For 17 crystals that contain tin, I give the minimum optical phonon frequency, maximum zone-centre phonon frequency without LO shift and formation energy below. These are calculated values, obtained with PBE as implemented in VASP.

\begin{tabular}{lrrrr}
\hline
crystal & structure & min. optical phonon at Γ (cm⁻¹) & max. phonon at Γ, no LO shift (cm⁻¹) & formation energy (eV/atom) \\
\hline
SnSiO4 & I4\_1/amd & 132.9 & 954 & -2.06 \\
SrHfTiSnO6 & F-43m & -143.0 & 820 & -2.80 \\
HfSnO4 & P2\_1/m & 66.6 & 664 & -2.52 \\
Sr2SnPbO6 & I4/m & -111.2 & 646 & -1.95 \\
WSnO4 & P4/mmm & 127.4 & 574 & -1.51 \\
MgZn2SnO4 & P3m1 & 22.7 & 528 & -1.58 \\
SnO2 & fluorite & 292.5 & 502 & -1.40 \\
Si3GeSn2 & Imm2 & 58.5 & 403 & 0.13 \\
CdSnF4 & R-3m & 56.2 & 309 & -2.19 \\
Al2Sn & CdI2 type & 49.1 & 272 & 0.18 \\
GeSnSe4 & I-4 & 40.7 & 269 & -0.28 \\
Ge4Sn & R3m & 34.8 & 256 & 0.04 \\
GeSnS2 & Cm & 73.1 & 237 & -0.30 \\
TiFeSn & half-Heusler & 200.0 & 233 & -0.10 \\
Hf2Sn2PI & P4mm & 54.7 & 230 & -0.28 \\
SnPbTeS & P4/mmm & -128.1 & 99 & -0.31 \\
InCdSn2 & Heusler & 53.0 & 81 & 0.09 \\
\hline
\end{tabular}

Of all entries, Al2Sn shows the highest formation energy, 0.18 eV/atom. At the other end is SrHfTiSnO6, with -2.80 eV/atom. The maximum zone-centre phonon frequency without LO shift and the formation energy tend to move in opposite directions in this table. I note an exception in Si3GeSn2 and SnPbTeS. The maximum zone-centre phonon frequency without LO shift is 403 cm⁻¹ for Si3GeSn2 and 99 cm⁻¹ for SnPbTeS, and the formation energy is 0.13 eV/atom and -0.31 eV/atom, so the formation energy of Si3GeSn2 is higher. The crystals that contain oxygen, 7 in number, average -1.97 eV/atom in formation energy, while the rest average -0.30 eV/atom.

I list imaginary phonon frequencies as negative values. Any negative entry therefore means the structure is not stable as given.